We calculated the mean nearest-neighbour distance, formation energy and lattice parameter c of 10 crystals of space group R3c that contain oxygen with SevenNet-l3i5, using SevenNet, and collect the results in the table below.

\begin{tabular}{lrrr}
\hline
crystal & mean nearest-neighbour distance (Å) & formation energy (eV/atom) & c (Å) \\
\hline
PbGeO3 & 2.077 & -1.31 & 13.49 \\
YTiO3 & 2.066 & -3.17 & 13.95 \\
MgHfO3 & 2.046 & -3.19 & 14.29 \\
GaBiO3 & 2.031 & -1.50 & 13.94 \\
YGaO3 & 2.023 & -2.65 & 13.67 \\
TiRuO3 & 1.979 & -1.89 & 14.30 \\
NbCuO3 & 1.968 & -1.80 & 14.43 \\
LiTaO3 & 1.960 & -2.71 & 13.93 \\
CdTiO3 & 1.954 & -2.23 & 13.90 \\
TiAlO3 & 1.915 & -2.86 & 13.38 \\
\hline
\end{tabular}

Of all entries, the lattice parameter c is largest for NbCuO3, at 14.43 Å, and smallest for TiAlO3, at 13.38 Å. The mean nearest-neighbour distance and the lattice parameter c vary largely independently of one another in the present data.